### Films with (110) faces that contain copper: calculated work function and surface energy

The following table gives calculated values for the work function and surface energy of 13 films with (110) faces that contain copper. The calculations were carried out in Quantum ESPRESSO with PBE.

\begin{tabular}{lrrrr}
\hline
crystal & crystal structure & film & work function (eV) & surface energy (J/m²) \\
\hline
CuSnP2(110) & I-42d & 7.9 Å & 4.9 & 0.69 \\
Al3InCu2(110) & Fmm2 & 4.4 Å & 4.3 & 0.88 \\
Zn2CuAg(110) & P4/mmm & 8.5 Å & 4.6 & 0.97 \\
ZnCu(110) & CsCl type & 8.4 Å & 4.5 & 1.10 \\
LiCuPd2(110) & Heusler & 10.6 Å & 4.6 & 1.21 \\
ScCu(110) & CsCl type & 9.2 Å & 3.5 & 1.27 \\
Al2NiCu(110) & P4/mmm & 6.2 Å & 4.6 & 1.27 \\
Al5Ni3Cu2(110) & P4/mmm & 6.2 Å & 4.7 & 1.35 \\
Cu3Pt(110) & Pmmm & 8.7 Å & 5.0 & 1.35 \\
Al2CuRu(110) & P4/mmm & 6.5 Å & 4.7 & 1.59 \\
Hf2CuPt(110) & P4/mmm & 9.4 Å & 4.0 & 1.61 \\
Fe2CoCu(110) & Pmmm & 4.2 Å & 4.7 & 1.92 \\
NiCu(110) & C2/m & 9.6 Å & 4.4 & 2.05 \\
\hline
\end{tabular}

Among these crystals, the work function is largest for Cu3Pt(110) and smallest for ScCu(110), with values of 5.0 eV and 3.5 eV respectively. The work function does not follow the surface energy in any clear way here.